The following table covers 7 crystals with the antifluorite structure. The Fermi velocity, lattice parameter a and elastic constant C12 given there were calculated in VASP with PBEsol.

| crystal | mean Fermi velocity (×10⁵ m/s) | a (Å) | C12 (GPa) |
|---|---|---|---|
| In2Ni | 9.8 | 6.13 | 63 |
| Ga2Au | 11.3 | 6.08 | 79 |
| Al2Ni | 9.0 | 5.63 | 81 |
| Be2B | 9.6 | 4.56 | 87 |
| Cu2Ge | 10.5 | 5.60 | 108 |
| Rh2Sb | 7.1 | 5.96 | 139 |
| Ru2P | 5.0 | 5.49 | 177 |

There is a general tendency for the Fermi velocity to be lower where the elastic constant C12 is higher. For Cu2Ge and Al2Ni the tendency is reversed. The elastic constant C12 is 108 GPa for Cu2Ge and 81 GPa for Al2Ni, while the Fermi velocity is 10.5 ×10⁵ m/s and 9.0 ×10⁵ m/s, so that the Fermi velocity of Cu2Ge is higher despite its higher elastic constant C12. The elastic constant C12 ranges from 63 GPa for In2Ni to 177 GPa for Ru2P.